## Listing of net spin moment per atom and density of states near the Fermi level for single layers

We calculate net spin moment per atom and density of states near the Fermi level for 10 single layers with PBEsol, using VASP 6.6.1, and list them below. The crystal structures come from an earlier relaxation with PBE.

```
crystal	net moment per atom (μB)	DOS within 0.2 eV of the Fermi level (states/eV per atom)
ZnCuPCl	0.138	0.95
FeSbSe4	0.261	0.74
ZnNiPCl	0.413	0.68
MgCuCl4	0.166	0.63
Ta2V2Te4Se3S	0.290	0.52
VWSe4	0.123	0.48
MnPTe3	0.840	0.45
VMoS4	0.088	0.40
ScVTe10	0.061	0.39
MnAlGaS4	0.638	0.25
```

At the top in net spin moment per atom stands MnPTe3 with 0.840 μB, at the bottom ScVTe10 with 0.061 μB. Sorted by net spin moment per atom, the crystals show no clear pattern in density of states near the Fermi level. The mean net spin moment per atom is 0.140 μB for the 4 crystals that contain vanadium and 0.409 μB for all others.